**Effective hole mass and band gap of sheets that contain gallium: calculated values**

We calculated the effective hole mass and band gap of 7 sheets that contain gallium with PBE, running GPAW 26.7.0, and the values are set out in the table below. Relaxation of the crystal structures had been carried out earlier, with PBEsol.

| crystal | hole mass (mₑ) | band gap (eV) |
|---|---|---|
| Ga3H2N3 | 1.4 | 0.98 |
| GaIn2Sb3S9 | 0.5 | 1.05 |
| Ga3P3H2 | 0.2 | 1.45 |
| GaIn2Sb3Se9 | 0.4 | 0.74 |
| Al2GaIn3Se6 | 2.7 | 2.02 |
| AlGa2In3Se6 | 2.6 | 1.90 |
| Ga3As3H2 | 0.1 | 0.83 |

Where the effective hole mass was larger, the band gap was mostly larger too. An exception was found in Ga3H2N3 and Ga3P3H2. Although the effective hole mass was larger for Ga3H2N3 (1.4 mₑ) than for Ga3P3H2 (0.2 mₑ), the band gap of Ga3H2N3 was smaller: 0.98 eV against 1.45 eV. Splitting the table into the 3 crystals that contain selenium and the rest gave mean values of the band gap of 1.55 eV and 1.08 eV, respectively.